# Results for crystals that contain hafnium: volume per atom, bulk modulus and Poisson's ratio

The values below are volume per atom, bulk modulus and Poisson's ratio of 18 crystals that contain hafnium, computed with PET-OMat-S as implemented in UPET.

| crystal | volume per atom (Å³) | bulk modulus (GPa) | Poisson's ratio |
|---|---|---|---|
| HfTiCoSi2 (I-4m2) | 15.09 | 158.8 | 0.357 |
| Zr5HfN8 (R-3m) | 13.65 | 195.8 | 0.327 |
| ZrHfSi3 (Cc) | 16.54 | 132.2 | 0.316 |
| Zr3Hf3AlSn (R-3) | 21.51 | 98.2 | 0.303 |
| HfW5N6 (C2/m) | 11.11 | 247.5 | 0.299 |
| HfTiC (R3m) | 14.84 | 134.6 | 0.296 |
| Zr2HfCrN4 (C2/m) | 11.26 | 241.9 | 0.288 |
| Hf6CoNi3Si6 (Cm) | 15.24 | 166.1 | 0.282 |
| Ba2Mg3ZrHfCo2 (Pm) | 25.27 | 38.5 | 0.280 |
| Hf3InN4 (Pm-3m) | 12.08 | 221.0 | 0.278 |
| Zr3HfN4 (Pm-3m) | 12.01 | 243.5 | 0.272 |
| ZrHf2Sn3N8 (C2/m) | 13.60 | 172.9 | 0.268 |
| HfTi7N8 (P2/m) | 9.90 | 268.4 | 0.262 |
| ZrHfTiN3 (C2/m) | 11.20 | 236.5 | 0.260 |
| HfInFeCo (F-43m) | 15.11 | 152.9 | 0.255 |
| HfTi3AlN3 (P-3m1) | 12.03 | 188.3 | 0.228 |
| ZrHfTi2Si6Ge2 (C2) | 15.85 | 123.6 | 0.216 |
| Zr2Hf4C5N (Cm) | 12.57 | 232.3 | 0.203 |

The highest Poisson's ratio in the table belongs to HfTiCoSi2 (0.357), the lowest to Zr2Hf4C5N (0.203). The volume per atom does not follow the Poisson's ratio in any clear way here. Zr3Hf3AlSn and HfW5N6 have nearly the same Poisson's ratio, 0.303 and 0.299, but clearly different volume per atom: 21.51 Å³ against 11.11 Å³.